Minimum direct gap, effective electron mass and formation energy of crystals of space group R3

I calculated the minimum direct gap, effective electron mass and formation energy of 8 crystals of space group R3 with LDA, using VASP 6.6.1, and collected the results in the following table.

| crystal | minimum direct gap (eV) | electron mass (mₑ) | formation energy (eV/atom) |
|---|---|---|---|
| Al5GaN6 | 3.93 | 0.304 | -1.5858 |
| MgHfBi2O6 | 3.12 | 0.707 | -2.5613 |
| Li2NbSbO6 | 3.10 | 0.814 | -2.4561 |
| Mg6TeSe5 | 2.31 | 0.184 | -1.1699 |
| Zn6TeSe5 | 1.15 | 0.095 | -0.6017 |
| MgZn4CdO6 | 0.91 | 0.170 | -1.8377 |
| Al3GaSe6 | 0.85 | 0.077 | -0.7274 |
| NaTaNbCuO6 | 0.82 | 0.761 | -2.5991 |

Crystals with a larger effective electron mass tended to have a lower formation energy. An exception to this was Al5GaN6: its effective electron mass (0.304 mₑ) was larger than that of MgZn4CdO6 (0.170 mₑ), but its formation energy (-1.5858 eV/atom) was higher than that of MgZn4CdO6 (-1.8377 eV/atom).

Li2NbSbO6 came out with the largest effective electron mass, 0.814 mₑ, and Al3GaSe6 with the smallest effective electron mass, 0.077 mₑ. The 4 crystals that contain oxygen had a mean effective electron mass of 0.613 mₑ, while the mean for the remaining crystals was 0.165 mₑ.